**Table of effective electron mass, effective hole mass and formation energy for crystals that contain gallium**

The table below lists the effective electron mass, effective hole mass and formation energy of 13 crystals that contain gallium. All values were calculated with r2SCAN in the unnamed code.

| crystal | structure | electron mass (mₑ) | hole mass (mₑ) | formation energy (eV/atom) |
|---|---|---|---|---|
| AlGaInSb3 | Cm | 0.046 | 0.107 | -0.24 |
| GaIn2AsP2 | Cm | 0.066 | 0.148 | -0.40 |
| GaIn6P7 | R3 | 0.082 | 0.177 | -0.39 |
| GaIn5P6 | P3m1 | 0.114 | 0.211 | -0.37 |
| Ga4InP5 | R3m | 0.209 | 0.288 | -0.47 |
| Zn2GaPN4 | I-4 | 0.295 | 1.009 | -0.59 |
| Mg2AlGa3O8 | Cm | 0.304 | 2.199 | -2.58 |
| Mg2Al3GaO8 | Cm | 0.359 | 2.418 | -2.98 |
| ScAlGa2O6 | C2/m | 0.372 | 1.197 | -2.66 |
| ScGa3C3 | P6_3/mmc | 0.485 | 0.365 | -0.06 |
| La2ScGaO6 | C2/m | 1.018 | 1.258 | -3.40 |
| Sc2AlGaN4 | I-4 | 1.770 | 2.647 | -1.42 |
| ScGaB2O6 | R-3 | 1.890 | 2.094 | -2.81 |

As a rule, where the effective hole mass is larger, the formation energy is lower. The effective hole mass of ScGa3C3 is larger than that of GaIn2AsP2, 0.365 mₑ compared with 0.148 mₑ, and still its formation energy is higher: -0.06 eV/atom for ScGa3C3, -0.40 eV/atom for GaIn2AsP2.